**Computed band gap, density and mean nearest-neighbour distance across crystals of space group I-42m**

We report the band gap, density and mean nearest-neighbour distance of 8 crystals of space group I-42m, calculated at the r2SCAN level with VASP 6.6.1.

| crystal | band gap (eV) | density (g/cm³) | mean nearest-neighbour distance (Å) |
|---|---|---|---|
| ZrHf3O8 | 5.0 | 9.47 | 2.052 |
| KHf2BiO6 | 2.8 | 8.70 | 2.176 |
| MgAu2GeSe4 | 0.0 | 6.57 | 2.479 |
| KTi2BiO6 | 2.5 | 6.19 | 2.083 |
| Cu2HgBr4 | 0.3 | 5.57 | 2.479 |
| TiCoCu2Se4 | 0.2 | 5.28 | 2.409 |
| ZrTi3O8 | 2.9 | 4.88 | 1.900 |
| Al3GaSb4 | 1.1 | 4.50 | 2.668 |

With 5.0 eV, the band gap of ZrHf3O8 is the largest in the set. At the other end, MgAu2GeSe4 has 0.0 eV. The data show a tendency for band gap to be smaller where mean nearest-neighbour distance is larger. This does not hold for Al3GaSb4 and TiCoCu2Se4: Al3GaSb4 has the larger mean nearest-neighbour distance (2.668 Å against 2.409 Å), but its band gap is larger (1.1 eV against 0.2 eV).